**Table: minimum direct gap and electron affinity of single layers**

We ran RPBE calculations in GPAW for 12 single layers. The table gives the resulting minimum direct gap and electron affinity for each of them. All calculations start from structures relaxed beforehand with PBE.

| crystal | minimum direct gap (eV) | electron affinity (eV) |
|---|---|---|
| InCl | 2.95 | 2.1 |
| InBr | 2.57 | 2.3 |
| InI | 2.32 | 2.4 |
| As2SeS2 | 2.24 | 3.6 |
| GaP | 2.19 | 3.9 |
| ZrSeS | 1.39 | 5.1 |
| Bi2Se3 | 1.29 | 4.4 |
| SnSe2 | 1.23 | 4.9 |
| Sb2Se3 | 0.93 | 4.3 |
| As2Se3 | 0.91 | 4.4 |
| ZrSnSe2S2 | 0.42 | 5.6 |
| Zr2TeSeS2 | 0.31 | 5.3 |

In most cases, the crystal with the larger electron affinity has the smaller minimum direct gap. An exception: ZrSeS has an electron affinity of 5.1 eV and Sb2Se3 one of 4.3 eV, so the electron affinity of ZrSeS is larger. Even so, the minimum direct gap of ZrSeS (1.39 eV) is larger than that of Sb2Se3 (0.93 eV). Among the entries, 3 crystals contain indium. Their electron affinity averages 2.3 eV, and that of the other crystals 4.6 eV.